### Data for crystals that contain indium: volume per atom and formation energy

This table holds calculated volume per atom and formation energy for 9 crystals that contain indium. I ran the calculations in Quantum ESPRESSO at the PBEsol level. Unlike the other columns, the mean atomic mass comes from the formula, not from the calculations.

| crystal | structure | volume per atom (Å³) | formation energy (eV/atom) | mean atomic mass (u) |
|---|---|---|---|---|
| AlIn6Sb7 | R3m | 33.83 | -0.0681 | 112.0 |
| In4Sb2AsP | P-42m | 30.59 | -0.0986 | 101.1 |
| GaIn2AsN2 | Imm2 | 17.34 | -0.1030 | 67.0 |
| AlGaIn2P4 | P3m1 | 22.72 | -0.3150 | 56.3 |
| Al2InSi3C3N3 | P31m | 11.06 | -0.6230 | 27.6 |
| LiInSe2 | R-3m | 21.06 | -0.8097 | 69.9 |
| Ba2InSbTe5 | Cmc2_1 | 35.15 | -0.9261 | 127.7 |
| ScInN2 | Cmmm | 11.84 | -0.9405 | 46.9 |
| Ga2InCuO4 | P-6m2 | 11.77 | -1.4526 | 47.7 |

The volume per atom ranges from 11.06 Å³ for Al2InSi3C3N3 to 35.15 Å³ for Ba2InSbTe5. I find that a larger volume per atom usually goes with a higher mean atomic mass here. One deviation concerns AlGaIn2P4 and GaIn2AsN2: with 22.72 Å³ against 17.34 Å³, AlGaIn2P4 has the larger volume per atom, yet its mean atomic mass, 56.3 u, is lower than the 67.0 u of GaIn2AsN2. A mean volume per atom of 33.19 Å³ is found for the 3 crystals that contain antimony, against 15.96 Å³ for the remaining ones.